Consider the 15 crystals of space group P-3m1 that contain carbon in the table below, whose density, formation energy and lattice parameter a have been obtained from rev-vdW-DF2 calculations run in CP2K. The mean atomic mass in the table is not a result of the calculations but follows directly from the formula.

<table>
<tr><th>crystal</th><th>density (g/cm³)</th><th>formation energy (eV/atom)</th><th>a (Å)</th><th>mean atomic mass (u)</th></tr>
<tr><td>Ti3Al2W3C4</td><td>9.0</td><td>-0.56</td><td>3.02</td><td>66.43</td></tr>
<tr><td>Nb3C2</td><td>7.7</td><td>-0.58</td><td>3.15</td><td>60.55</td></tr>
<tr><td>Ta3C2</td><td>14.8</td><td>-0.65</td><td>3.12</td><td>113.37</td></tr>
<tr><td>Ta2VC3</td><td>11.9</td><td>-0.68</td><td>3.10</td><td>74.81</td></tr>
<tr><td>Ta2NbC3</td><td>12.2</td><td>-0.74</td><td>3.16</td><td>81.81</td></tr>
<tr><td>Ti3Nb3Al2C4</td><td>5.5</td><td>-0.77</td><td>3.11</td><td>43.69</td></tr>
<tr><td>Ti3Ta3Al2C4</td><td>8.4</td><td>-0.82</td><td>3.10</td><td>65.70</td></tr>
<tr><td>Ti3C2</td><td>4.7</td><td>-0.84</td><td>3.08</td><td>33.52</td></tr>
<tr><td>Zr3C2</td><td>6.4</td><td>-0.84</td><td>3.33</td><td>59.54</td></tr>
<tr><td>Hf3Ti3Al2C4</td><td>7.7</td><td>-0.87</td><td>3.19</td><td>65.09</td></tr>
<tr><td>ZrTa2C3</td><td>11.6</td><td>-0.88</td><td>3.20</td><td>81.53</td></tr>
<tr><td>HfTa2C3</td><td>13.9</td><td>-0.93</td><td>3.18</td><td>96.07</td></tr>
<tr><td>Zr2TiC3</td><td>6.1</td><td>-0.94</td><td>3.25</td><td>44.39</td></tr>
<tr><td>Zr2TaC3</td><td>9.0</td><td>-0.96</td><td>3.26</td><td>66.57</td></tr>
<tr><td>Zr2HfC3</td><td>8.5</td><td>-1.05</td><td>3.31</td><td>66.16</td></tr>
</table>

The lattice parameter a is largest for Zr3C2, at 3.33 Å, and smallest for Ti3Al2W3C4, at 3.02 Å. If we order the crystals by lattice parameter a, the formation energy mostly decreases along the list, so a larger lattice parameter a tends to come with a lower formation energy. Nb3C2 and Ti3C2 go against this tendency. Nb3C2 has the larger lattice parameter a (3.15 Å against 3.08 Å), yet its formation energy is higher: -0.58 eV/atom against -0.84 eV/atom. A second exception appears when Zr3C2 is compared with HfTa2C3. Zr3C2 has the larger lattice parameter a (3.33 Å against 3.18 Å), yet its formation energy of -0.84 eV/atom is higher than the -0.93 eV/atom found for HfTa2C3. The 5 crystals that contain zirconium have a mean lattice parameter a of 3.27 Å, while the others average 3.12 Å.